Calculated Fermi velocities of crystals of the Cu3Au type

Below you will find 12 crystals of the Cu3Au type, together with their Fermi velocities. These numbers were calculated using GPAW 26.7.0 and PBEsol. The crystal structures used here had already been relaxed with PBE, which is a different method. Only the mean atomic mass column was not calculated in this way: it is taken from the formula.

```
crystal  mean Fermi velocity (×10⁵ m/s)  mean atomic mass (u)
ZnAl3                             14.62                  36.6
AlAg3                             11.79                  87.6
Au3Pd                              8.02                 174.3
YAl3                               7.62                  42.5
LaIn3                              5.97                 120.8
NiW3                               5.20                 152.6
NbW3                               3.43                 161.1
Co3Ag                              2.89                  71.2
Co3Cu                              2.84                  60.1
Co3Ru                              2.73                  69.5
TaAg3                              2.05                 126.1
AlCo3                              1.52                  50.9
```

Knowing the Fermi velocity of a crystal in this table tells us little about its mean atomic mass. Among the crystals in the table, 4 contain cobalt. Their mean Fermi velocity is 2.50 ×10⁵ m/s, whereas the mean for the others is 7.34 ×10⁵ m/s.